**Density, volume per atom and formation energy for a set of crystals that contain nitrogen**

Calculations with PBEsol in VASP were carried out for 10 crystals that contain nitrogen, and the resulting density, volume per atom and formation energy are collected in the table. Unlike the other columns, the mean atomic mass is taken from the formula rather than from the calculations.

```
crystal	structure	density (g/cm³)	volume per atom (Å³)	mean atomic mass (u)	formation energy (eV/atom)
Na2LiSc3N3Cl3	Cm	3.0	15.375	28	-1.636
CrAlWN3	R32	9.5	8.923	51	-0.698
Hf7NbN8	C2/m	13.4	11.224	91	-1.890
ZrWMo4N6	P3m1	10.1	10.156	62	-0.730
NaNbNCl	P-6m2	4.7	14.665	41	-0.688
Hf3Ti5N8	P2/m	9.1	10.123	55	-1.940
Y4InN5	R-3m	6.4	13.931	54	-1.487
GaAl3N4	R-3m	5.0	8.562	26	-1.093
Sc2InN3	Pmmm	5.8	11.681	41	-1.299
B4As2PN	P-42m	4.5	10.936	30	-0.047
```

The highest density in the table is found for Hf7NbN8 (13.4 g/cm³), and the lowest density for Na2LiSc3N3Cl3 (3.0 g/cm³). Mean atomic mass and density follow each other loosely: the crystals with a higher mean atomic mass are mostly those with a higher density. An exception is found for B4As2PN and GaAl3N4: B4As2PN has the higher mean atomic mass of the two (30 u against 26 u), yet its density is lower (4.5 g/cm³ against 5.0 g/cm³). Density is mean atomic mass divided by volume per atom. The atoms of B4As2PN are heavier, but each takes up more room (10.936 Å³ compared with 8.562 Å³ for GaAl3N4), and this is why B4As2PN ends up the less dense of the two.